Below are 14 films with (110) faces that contain sulfur. For each one, VASP calculations at the PBEsol level give the surface energy, band gap and mean nearest-neighbour distance shown.

```
crystal         crystal structure    film  surface energy (J/m²)  band gap (eV)  mean nearest-neighbour distance (Å)
Ba2MgSO6(110)               Fm-3m   5.5 Å                   1.06          1.457                                1.916
PdPtS2(110)                  Pmm2  12.1 Å                   0.80          0.255                                2.273
AlAgS2(110)                 I-42d   9.9 Å                   0.52          2.024                                2.285
TiSnS4(110)                  Imma   7.5 Å                   0.36          0.591                                2.382
HfSnS4(110)                  Imma  10.2 Å                   0.42          1.132                                2.444
HgS(110)              zinc blende  12.5 Å                   0.23          0.407                                2.489
CsRbPt3S4(110)               Fmm2   5.5 Å                   0.80          0.300                                2.495
SnSeS(110)                   Imma   8.0 Å                   0.33          0.671                                2.557
Ta4SeS(110)                  P4mm   9.4 Å                   1.63          0.000                                2.569
RbInS2(110)                 I-42d   7.8 Å                   0.36          2.065                                2.601
LuS(110)                rock salt   7.5 Å                   1.20          0.000                                2.610
Ba2S3(110)                 I4_1md   8.3 Å                   0.44          2.101                                2.630
Pb2TeS(110)                P4/mmm   6.3 Å                   0.13          0.826                                2.835
SrS(110)                rock salt   8.5 Å                   0.87          2.267                                2.864
```

This set of crystals shows no clear link between surface energy and band gap.